**Volume per atom and density in crystals that contain phosphorus, calculated values**

PBE+D3(BJ) calculations in GPAW 26.7.0 supply the volume per atom and density for the 9 crystals that contain phosphorus of this table. Mean atomic masses come from the chemical formulas, not from the calculations.

| crystal | structure | mean atomic mass (u) | volume per atom (Å³) | density (g/cm³) |
|---|---|---|---|---|
| KP2 | cubic Laves | 33.7 | 19.21 | 2.912 |
| Ag2PH2Cl | Pm | 47.4 | 17.43 | 4.513 |
| ZnCu2P2 | I4/mmm | 50.9 | 14.28 | 5.916 |
| Cu2SnP2Cl2 | Fmm2 | 54.1 | 20.58 | 4.365 |
| Cu2PBr | P-6m2 | 59.5 | 20.14 | 4.905 |
| Ga3As2P | P3m1 | 65.0 | 22.30 | 4.840 |
| Ga3SbAsP | Cm | 72.8 | 23.98 | 5.042 |
| TaPBr | P-6m2 | 97.3 | 19.25 | 8.392 |
| Pt2PBr | R3m | 125.3 | 19.74 | 10.537 |

As a rule, the density is higher where the mean atomic mass is higher, with some exceptions. Ga3As2P runs against this: its mean atomic mass is higher than that of ZnCu2P2 (65.0 u against 50.9 u), yet its density is lower (4.840 g/cm³ against 5.916 g/cm³).

Despite heavier atoms, Ga3As2P has the lower density of the two. Its atoms take up more room, 22.30 Å³ per atom compared with 14.28 Å³ for ZnCu2P2, and density is mean atomic mass over volume per atom. Averaged over the 3 crystals that contain bromine, the density is 7.945 g/cm³, against 4.598 g/cm³ for the rest. These calculations say nothing about whether every crystal listed can be made, and some are known only on paper.